### How films with (010) faces compare in band gap and electron affinity

The table below lists the band gap and electron affinity of 6 films with (010) faces, all calculated with PW91 in SIESTA 5.4.2. We take the structures as relaxed with r2SCAN and do not relax them again.

| crystal | crystal structure | film | band gap (eV) | electron affinity (eV) |
|---|---|---|---|---|
| AlGaS3(010) | Cc | 9.6 Å | 2.05 | 4.2 |
| SrCaZn4P4(010) | C2/m | 8.0 Å | 1.48 | 2.3 |
| Pb5Se2S3(010) | Immm | 9.2 Å | 0.95 | 3.6 |
| ScIn2Cu3O6(010) | C2/m | 4.9 Å | 0.85 | 3.8 |
| AlGaIn2Sb4(010) | Cm | 6.8 Å | 0.23 | 4.4 |
| Cu2SnS3(010) | Cc | 17.5 Å | 0.20 | 4.6 |

Sort the crystals by electron affinity, and their band gaps mostly run the other way. Compare AlGaS3(010) with Pb5Se2S3(010). The electron affinity is larger for AlGaS3(010), 4.2 eV against 3.6 eV, and still the band gap of AlGaS3(010) is larger: 2.05 eV against 0.95 eV. Between Cu2SnS3(010), at 0.20 eV, and AlGaS3(010), at 2.05 eV, lie the band gaps of all the other crystals.